Crystals that contain cadmium: density of states near the Fermi level, bulk modulus and Fermi velocity

For 6 crystals that contain cadmium we calculated the density of states near the Fermi level, bulk modulus and Fermi velocity with AM05, using SIESTA, and collected the results in the table below.

```
crystal,structure,DOS within 0.2 eV of the Fermi level (states/eV per atom),bulk modulus (GPa),mean Fermi velocity (×10⁵ m/s)
NaCd,CsCl type,0.423,23.11,10.40
SrCd,CsCl type,0.654,29.83,6.04
LiCd,Fd-3m,0.326,40.74,10.41
CdCuS2,P3m1,0.553,66.15,3.54
Cd2NF,R-3m,0.153,97.25,2.27
CdAu,CsCl type,0.229,122.82,16.36
```

Across the table, a higher bulk modulus tends to go with a lower density of states near the Fermi level. Compare SrCd with NaCd. Although SrCd has the higher bulk modulus (29.83 GPa, against 23.11 GPa), its density of states near the Fermi level of 0.654 states/eV per atom is higher than the 0.423 states/eV per atom of NaCd. CdAu has the highest bulk modulus in the table, at 122.82 GPa. The lowest bulk modulus belongs to NaCd, at 23.11 GPa.